## A survey of density, density of states near the Fermi level and lattice parameter a in crystals of space group R3m that contain lead

For 7 crystals of space group R3m that contain lead, we collect here the density, density of states near the Fermi level and lattice parameter a as calculated with SCAN using VASP 6.6.1. The mean atomic mass in the table requires no calculation, since it follows from the formula.

```
crystal    density (g/cm³)  mean atomic mass (u)  DOS within 0.2 eV of the Fermi level (states/eV per atom)   a (Å)
SiPbBi2               7.61                 163.3                                                        0.4  4.9472
Ge9Pb                 5.80                  86.1                                                        0.1  4.0989
SiPbAs2               5.90                  96.3                                                        0.4  4.4695
Si3Sn2Pb3             6.26                 117.9                                                        0.1  4.4384
SiPbSb2               6.03                 119.7                                                        0.4  4.7891
SiSn2Pb5              7.36                 162.7                                                        0.2  4.6863
Si3Pb                 5.02                  72.9                                                        0.1  4.0723
```

Looking down the table, the crystals with a larger lattice parameter a mostly show a higher mean atomic mass as well. Still, there are departures from the trend, such as SiPbAs2 and Si3Sn2Pb3. Here SiPbAs2 has the larger lattice parameter a, at 4.4695 Å against 4.4384 Å, while its mean atomic mass is lower, at 96.3 u against 117.9 u. The lattice parameter a spans from 4.0723 Å for Si3Pb up to 4.9472 Å for SiPbBi2.